Point defects in crystals that contain tin: density of states near the Fermi level and distance to the site's neighbours

The following table brings together 8 point defects in crystals that contain tin, with density of states near the Fermi level and distance to the site's neighbours for each, as calculated with LDA in the program CP2K.

| crystal | crystal structure | defect | DOS within 0.4 eV of the Fermi level (states/eV per atom) | mean distance to neighbours (Å) |
|---|---|---|---|---|
| Ge3Sn | Pmn2_1 | 4.17% B | 0.102 | 2.11 |
| SnO | – | 5.56% N, sheet | 0.158 | 2.17 |
| Si3Ge2SnC2 | Pm | 12.5% P | 0.106 | 2.36 |
| Si7Sn3 | R3m | 14.3% As | 0.142 | 2.41 |
| SiGeSn | P-3m1 | 12.5% P | 0.136 | 2.44 |
| SiSn | Cm | 6.25% Ga | 0.121 | 2.45 |
| Si4GeSn3 | R3m | 25% Al | 0.195 | 2.64 |
| Si2GeSn | P3m1 | 25% Bi | 0.204 | 2.66 |

Broadly speaking, a higher density of states near the Fermi level goes hand in hand with a larger distance to the site's neighbours in this table. Not every crystal follows suit. Although SnO with 5.56% N exceeds SiSn with 6.25% Ga in density of states near the Fermi level, with 0.158 states/eV per atom against 0.121 states/eV per atom, its distance to the site's neighbours of 2.17 Å is smaller than that of SiSn with 6.25% Ga, which is 2.45 Å.